Calculated lattice parameter a and density of crystals of space group P4/nmm that contain germanium

Below are the lattice parameter a and density of 14 crystals of space group P4/nmm that contain germanium. These were computed, not measured. We used SevenNet-0 as run in SevenNet. Unlike the other columns, the mean atomic mass was not computed. It was derived from the formula.

| crystal | a (Å) | density (g/cm³) | mean atomic mass (u) |
|---|---|---|---|
| NiPd2RuGe2 | 3.74 | 9.835 | 86.3 |
| CoPdGe | 3.63 | 9.615 | 79.3 |
| ZrGeSb | 3.84 | 7.386 | 95.2 |
| CoSiGe | 3.80 | 6.336 | 53.2 |
| MgMnGe | 3.85 | 5.180 | 50.6 |
| NiPdGe | 3.64 | 9.479 | 79.2 |
| TiGeSb | 3.73 | 7.030 | 80.8 |
| Mn2Al2SiGe | 3.88 | 5.056 | 44.1 |
| PdIrGe | 3.91 | 13.090 | 123.8 |
| NiSiGe | 3.96 | 6.026 | 53.1 |
| CaNiGe | 4.12 | 4.895 | 57.1 |
| NbGeSb | 3.74 | 8.172 | 95.8 |
| CaBe2Ge2 | 4.07 | 4.188 | 40.7 |
| MnAlGe | 3.92 | 5.681 | 51.5 |

Of all the crystals, CaNiGe reached the largest lattice parameter a: 4.12 Å. CoPdGe had the smallest lattice parameter a: 3.63 Å. Lattice parameter a and density tended to move in opposite directions. A larger lattice parameter a usually came with a lower density. Compare PdIrGe with TiGeSb. The lattice parameter a of PdIrGe was 3.91 Å, that of TiGeSb was 3.73 Å. The density came to 13.090 g/cm³ and 7.030 g/cm³. So the density of PdIrGe was higher, against the tendency. NiSiGe was another exception. Its lattice parameter a was larger than that of Mn2Al2SiGe (3.96 Å against 3.88 Å). Yet its density was higher than that of Mn2Al2SiGe (6.026 g/cm³ against 5.056 g/cm³). A similar lattice parameter a did not mean a similar density. PdIrGe and MnAlGe had lattice parameter a values of 3.91 Å and 3.92 Å, but density values of 13.090 g/cm³ and 5.681 g/cm³. Among the crystals that contain palladium, 4 in all, the lattice parameter a averaged 3.73 Å. The remaining crystals averaged 3.89 Å.